Table of volume per atom and lattice parameter b for crystals of space group Pmc2_1 that contain nitrogen

Calculated values (r2SCAN, VASP 6.6.1) of the volume per atom and lattice parameter b for 14 crystals of space group Pmc2_1 that contain nitrogen follow.

| crystal | volume per atom (Å³) | b (Å) |
|---|---|---|
| AlTlPN | 18.183 | 6.45 |
| GaInSbN | 21.275 | 6.90 |
| WMoN2 | 10.175 | 5.02 |
| Ga2PN | 15.424 | 6.09 |
| GaAlN2 | 10.911 | 5.44 |
| In2PN | 20.193 | 6.67 |
| ZnGaNO | 11.718 | 5.61 |
| InBPN | 13.805 | 6.23 |
| AlBN2 | 8.045 | 5.00 |
| AlCoNO | 10.944 | 5.56 |
| B2PN | 8.679 | 5.03 |
| ZnInNO | 13.883 | 5.81 |
| Zn3MoN4 | 12.480 | 5.65 |
| Al2PN | 14.709 | 6.04 |

Of all entries, GaInSbN has the largest lattice parameter b, at 6.90 Å, and AlBN2 the smallest, at 5.00 Å. Where the volume per atom is larger, the lattice parameter b is mostly larger too. Al2PN goes against this: its volume per atom is larger than that of InBPN (14.709 Å³ against 13.805 Å³), yet its lattice parameter b is smaller (6.04 Å against 6.23 Å). Mean lattice parameter b: 6.40 Å for the 4 crystals that contain indium, 5.59 Å for the rest.